For 11 crystals of space group P-3m1, the effective electron mass, refractive index, Grüneisen parameter and transverse speed of sound were calculated with PBEsol using VASP 6.6.1, and the results are collected in the table below.

| crystal | electron mass (mₑ) | long-wavelength refractive index | Grüneisen parameter at 300 K | transverse speed of sound (km/s) |
|---|---|---|---|---|
| Y2O3 | 0.78 | 2.12 | 1.89 | 3.01 |
| Sc2InN3 | 0.51 | 3.09 | 1.89 | 4.61 |
| Sc2GaN3 | 0.38 | 3.13 | 1.98 | 4.71 |
| CsRb2Cl3 | 0.35 | 1.68 | 2.29 | 1.71 |
| CaMg2Sb2 | 0.29 | 3.28 | 1.29 | 2.63 |
| Mg2SnS3 | 0.38 | 2.92 | 1.85 | 3.28 |
| Cs2RbI3 | 0.28 | 1.86 | 2.26 | 1.29 |
| Cs3BrCl2 | 0.39 | 1.60 | 2.31 | 1.51 |
| Cs3Br2Cl | 0.31 | 1.76 | 2.30 | 1.46 |
| CsRb2I3 | 0.28 | 1.85 | 2.27 | 1.31 |
| BaMg2P2 | 0.38 | 2.93 | 1.25 | 3.43 |

Sorting the table by Grüneisen parameter shows the refractive index generally decreasing, with some exceptions. Compare Sc2GaN3 with Mg2SnS3: the former has the larger Grüneisen parameter, at 1.98 against 1.85, but its refractive index of 3.13 is higher than the 2.92 of Mg2SnS3. For the 3 entries that contain magnesium, the mean Grüneisen parameter comes to 1.46. For all other entries it is 2.15.